Crystals of space group Cmc2_1: calculated shear modulus, Debye temperature, Poisson's ratio and bulk modulus

In what follows, 14 crystals of space group Cmc2_1 are compared by their shear modulus, Debye temperature, Poisson's ratio and bulk modulus, all calculated with PET-OMat-S in UPET. As with any calculations of this type, they do not establish that all of these crystals can be made, and some exist only on paper.

| crystal | shear modulus (GPa) | elastic Debye temperature (K) | Poisson's ratio | bulk modulus (GPa) |
|---|---|---|---|---|
| CsKTe3 | 5.43 | 107.29 | 0.299 | 11.68 |
| Ag2SnTe3 | 10.72 | 140.62 | 0.365 | 36.12 |
| Ag2GeTe3 | 11.68 | 150.06 | 0.364 | 39.00 |
| Na6ZnSe2S2 | 12.06 | 244.10 | 0.310 | 27.74 |
| Ag2SiTe3 | 12.76 | 161.16 | 0.348 | 37.82 |
| MgCd2Se2S | 16.00 | 210.93 | 0.348 | 47.21 |
| MgCdHgO3 | 20.92 | 236.17 | 0.395 | 92.39 |
| Al2InAs3 | 33.37 | 314.12 | 0.266 | 60.14 |
| Li2La2Si2Sn | 36.62 | 319.51 | 0.229 | 55.26 |
| Li2La2GaSi2 | 38.23 | 341.89 | 0.222 | 55.95 |
| Al2InP3 | 41.03 | 418.76 | 0.266 | 74.00 |
| Pd3PtGe4 | 45.15 | 277.85 | 0.341 | 126.69 |
| Pd3PtSi4 | 57.57 | 349.39 | 0.331 | 151.38 |
| Al2InN3 | 100.36 | 657.11 | 0.248 | 165.35 |

Of the crystals listed, MgCdHgO3 has the highest Poisson's ratio, 0.395, and Li2La2GaSi2 the lowest, 0.222. In general, a higher Debye temperature goes with a lower Poisson's ratio, though not in every case.

An exception appears with MgCdHgO3 and CsKTe3. Although MgCdHgO3 has the higher Debye temperature (236.17 K against 107.29 K), its Poisson's ratio of 0.395 is higher than the 0.299 of CsKTe3. In the series Ag2SiTe3 0.348, Ag2GeTe3 0.364, Ag2SnTe3 0.365, the Poisson's ratio increases steadily from one member to the next. Averaged over the 3 crystals that contain silver, the Poisson's ratio comes to 0.359, while the others average 0.296.